**Mean nearest-neighbour distance, minimum direct gap and density of crystals that contain tellurium**

The table below lists the mean nearest-neighbour distance, minimum direct gap and density of 8 crystals that contain tellurium, calculated with RPBE in SIESTA. The mean atomic mass is given by the formula alone, so it is not a calculated result.

<table>
<tr><th>crystal</th><th>mean nearest-neighbour distance (Å)</th><th>mean atomic mass (u)</th><th>minimum direct gap (eV)</th><th>density (g/cm³)</th></tr>
<tr><td>CdPb2Te3 (P-3m1)</td><td>3.23</td><td>151.6</td><td>0.957</td><td>7.3</td></tr>
<tr><td>ZnTe (wurtzite)</td><td>2.71</td><td>96.5</td><td>1.388</td><td>5.2</td></tr>
<tr><td>Mg5TeSe2S2 (R3m)</td><td>2.59</td><td>47.1</td><td>1.454</td><td>2.8</td></tr>
<tr><td>MgCdTe2 (P3m1)</td><td>2.86</td><td>98.0</td><td>1.398</td><td>4.5</td></tr>
<tr><td>Mg2TeS (R3m)</td><td>2.60</td><td>52.1</td><td>1.571</td><td>2.9</td></tr>
<tr><td>Cd2TeS (R3m)</td><td>2.68</td><td>96.1</td><td>0.156</td><td>4.9</td></tr>
<tr><td>MgTe (wurtzite)</td><td>2.85</td><td>76.0</td><td>2.504</td><td>3.5</td></tr>
<tr><td>CdPbTeSe (R3m)</td><td>3.05</td><td>131.5</td><td>0.866</td><td>7.1</td></tr>
</table>

- Of all the crystals here, CdPb2Te3 has the largest mean nearest-neighbour distance (3.23 Å), while Mg5TeSe2S2 has the smallest (2.59 Å).
- Crystals with a larger mean nearest-neighbour distance mostly have a higher mean atomic mass as well.
- MgTe and ZnTe go against this. The mean nearest-neighbour distance of MgTe is larger (2.85 Å against 2.71 Å), but its mean atomic mass is lower than that of ZnTe (76.0 u against 96.5 u).